Computed static permittivity, electronic permittivity and birefringence for crystals that contain hydrogen

For 14 crystals that contain hydrogen, the table lists the static permittivity, electronic permittivity and birefringence as computed with r2SCAN. I ran all calculations in the unnamed plane-wave code. Some of these crystals exist only on paper, and calculations like mine do not show whether all of them can be made.

\begin{tabular}{lrrrr}
\hline
crystal & structure & static relative permittivity & electronic relative permittivity & birefringence, extraordinary less ordinary index \\
\hline
La2HSe2F & P-6m2 & 16.34 & 6.5 & 0.020 \\
La2HSeSF & P-6m2 & 16.73 & 6.2 & -0.006 \\
La2HS2F & P-6m2 & 17.07 & 5.9 & -0.027 \\
Li4HN & I4\_1/a & 10.90 & 4.6 & -0.134 \\
MgH2 & Pa-3 & 22.08 & 4.1 & 0.000 \\
Li2PtH6 & Fm-3m & 12.33 & 3.8 & 0.000 \\
MgH2 & rutile & 9.27 & 3.6 & 0.008 \\
K2MgH4 & I4/mmm & 7.21 & 3.0 & -0.025 \\
NaH & rock salt & 8.61 & 2.9 & 0.000 \\
Ca2H3NO6 & P-62m & 9.52 & 2.8 & -0.104 \\
LiH2N & I-4 & 6.26 & 2.6 & 0.013 \\
KH & rock salt & 7.11 & 2.6 & 0.000 \\
K2HF & P4/mmm & 6.41 & 2.2 & -0.008 \\
H4NF & P6\_3mc & 4.07 & 1.7 & 0.001 \\
\hline
\end{tabular}

As a rule, though not without exceptions, the crystals with a higher static permittivity are also those whose electronic permittivity is higher. Compare MgH2 (Pa-3) and La2HSe2F. The static permittivity of MgH2 (Pa-3) is higher (22.08 against 16.34), but its electronic permittivity is lower (4.1 against 6.5), contrary to the tendency. Averaged over the 3 crystals that contain lanthanum, the electronic permittivity is 6.2. The remaining crystals average 3.1. Of all entries, La2HSe2F has the highest electronic permittivity (6.5) and H4NF the lowest (1.7).